## Volume per atom and density for a set of crystals of space group P4/mmm that contain silicon

Listed are 11 crystals of space group P4/mmm that contain silicon together with their volume per atom and density. The values were calculated in the unnamed plane-wave code with PBE. The mean atomic mass in the table is not a result of the calculations but follows directly from the chemical formula.

\begin{tabular}{lrrr}
\hline
crystal & volume per atom (Å³) & density (g/cm³) & mean atomic mass (u) \\
\hline
NaMg2Si2 & 28.43 & 1.49 & 25.6 \\
Mg5SiN2 & 21.16 & 1.74 & 22.2 \\
Si2Cl & 21.61 & 2.35 & 30.5 \\
BeSi & 11.17 & 2.76 & 18.5 \\
SiB2 & 9.89 & 2.78 & 16.6 \\
Si3BTe2 & 25.24 & 3.84 & 58.4 \\
Lu2Si3P & 32.62 & 3.95 & 77.5 \\
Si2Sn5 & 33.47 & 4.61 & 92.8 \\
Co3NiSi8 & 12.91 & 4.93 & 38.3 \\
In2SiS & 22.57 & 5.33 & 72.4 \\
TiMo3Si8 & 13.72 & 5.65 & 46.7 \\
\hline
\end{tabular}

In general, a higher mean atomic mass goes together with a larger volume per atom in this set, although the relation is not strict. TiMo3Si8 and NaMg2Si2 illustrate that the relation is not strict: TiMo3Si8 has the higher mean atomic mass of the two (46.7 u against 25.6 u), yet the smaller volume per atom (13.72 Å³ against 28.43 Å³).